## Computed band gap and ionisation energy for a set of films that contain yttrium

This table summarises the band gap and ionisation energy of 13 films that contain yttrium. Each value comes from a PBE calculation run in CP2K. The crystal structures were relaxed beforehand with PBEsol.

```
crystal          crystal structure                    film  band gap (eV)  ionisation energy (eV)
YSc4N5(110)                   I4/m                  10.2 Å           0.52                   3.863
YSc2InN4(100)                I-4m2                   9.3 Å           1.02                   3.721
YAl2N3(110)                 Cmc2_1                   5.0 Å           1.78                   3.399
YScIn2N4(010)                   Cm                   6.6 Å           0.35                   4.087
YScInN3(110)                  I4mm                   7.0 Å           0.90                   3.700
YScAl2N4(11-20)               R-3m                   4.7 Å           0.44                   3.498
Y2TeO6(10-11)                  R-3                  19.5 Å           2.79                   5.932
YAlO3(11-20)                  R-3c                   7.9 Å           4.03                   6.590
YAgTe2(100)                P-42_1m                   6.9 Å           1.37                   5.299
Y2Sc3N5(100)                     –  10 Å, Y at the surface           0.28                   3.088
YSc3InN5(110)                 I4mm                   6.9 Å           0.89                   3.526
YGaO3(001)                    C2/m                   6.0 Å           2.21                   6.405
YIn2Cu3O6(010)                C2/m                   5.1 Å           0.90                   4.782
```

The band gap and the ionisation energy broadly move together: crystals with a larger band gap mostly show a higher ionisation energy. For YAl2N3(110) and YScIn2N4(010) the pattern is reversed: YAl2N3(110) has the larger band gap (1.78 eV vs 0.35 eV) but the lower ionisation energy (3.399 eV vs 4.087 eV). Of the crystals listed, YAlO3(11-20) has the largest band gap (4.03 eV) and Y2Sc3N5(100) the smallest (0.28 eV). For the 4 entries that contain oxygen, the mean band gap comes to 2.48 eV. For all other entries it is 0.84 eV.